We calculated the density of states near the Fermi level, change in volume per atom and distance to the site's neighbours of 8 point defects in crystals that contain tin. The method was r2SCAN, and the program was VASP 6.6.1.

| crystal | crystal structure | defect | DOS within 0.4 eV of the Fermi level (states/eV per atom) | change in volume (%) | mean distance to neighbours (Å) |
|---|---|---|---|---|---|
| Si7Ge3Sn2 | P3m1 | 14.3% P | 0.158 | -0.52 | 2.4205 |
| Zr2SnC | P6_3/mmc | Cl-doped, cell of 32 atoms | 0.353 | 1.61 | 2.5124 |
| SnGeSiC | P6_3mc | In-doped, cell of 32 atoms | 0.096 | 1.58 | 2.5284 |
| Si2GeSn | P3m1 | 25% Mg | 0.163 | -1.00 | 2.5856 |
| Si4GeSn3 | P-43m | 8.33% Sb | 0.229 | 0.40 | 2.6217 |
| Sn | diamond | 12.5% Al | 0.372 | -4.17 | 2.6996 |
| CuAg2Pd3Sn2 | Pmm2 | 25% As | 0.383 | -1.14 | 2.8343 |
| Cd6SnSb | P4/mmm | 8.33% Pb | 0.422 | 2.98 | 3.2671 |

There is a tendency for distance to the site's neighbours and density of states near the Fermi level to move in the same direction. Crystals with a larger distance to the site's neighbours mostly show a higher density of states near the Fermi level. Compare Si2GeSn with 25% Mg with Cl-doped Zr2SnC. The distance to the site's neighbours is 2.5856 Å for Si2GeSn with 25% Mg and 2.5124 Å for Cl-doped Zr2SnC. The density of states near the Fermi level, however, is 0.163 states/eV per atom for Si2GeSn with 25% Mg and 0.353 states/eV per atom for Cl-doped Zr2SnC, so that of Si2GeSn with 25% Mg is lower.